### Debye temperature, Young's modulus and effective electron mass for crystals that contain arsenic: calculated values

For 12 crystals that contain arsenic, the Debye temperature, Young's modulus and effective electron mass were calculated with r2SCAN, using VASP 6.6.1, and are collected in the following table.

| crystal | structure | elastic Debye temperature (K) | Young's modulus (GPa) | electron mass (mₑ) |
|---|---|---|---|---|
| ZrCoAs | half-Heusler | 447.0 | 227.09 | 2.216 |
| SrAs2O6 | P-31m | 526.6 | 170.75 | 0.460 |
| Be2SiGeAsP3 | P1 | 575.4 | 167.67 | 0.319 |
| GaAs | wurtzite | 346.5 | 115.46 | 0.054 |
| AlInAsP | P3m1 | 341.9 | 96.45 | 0.127 |
| Cd2Ge2AsP3 | C2 | 322.0 | 94.42 | 0.078 |
| Al4Cu2AsPSe4 | C222 | 347.9 | 92.75 | 0.273 |
| GaInCdSiAs4 | I-4 | 299.4 | 92.29 | 0.051 |
| Al2CuAsSe2 | I-4m2 | 333.2 | 90.07 | 0.211 |
| Al3CuAs2Te2 | P-4m2 | 308.3 | 86.33 | 0.383 |
| Cd2GeSnAsP3 | P1 | 296.6 | 85.47 | 0.064 |
| In3AsP2 | Imm2 | 284.3 | 83.97 | 0.051 |

A tendency can be seen for the Debye temperature to be higher where the effective electron mass is larger. Against this tendency, Al3CuAs2Te2 has a larger effective electron mass than GaAs (0.383 mₑ against 0.054 mₑ) and still a lower Debye temperature (308.3 K against 346.5 K). A further exception is found for ZrCoAs and Be2SiGeAsP3: ZrCoAs has the larger effective electron mass (2.216 mₑ against 0.319 mₑ), yet its Debye temperature is lower than that of Be2SiGeAsP3 (447.0 K against 575.4 K).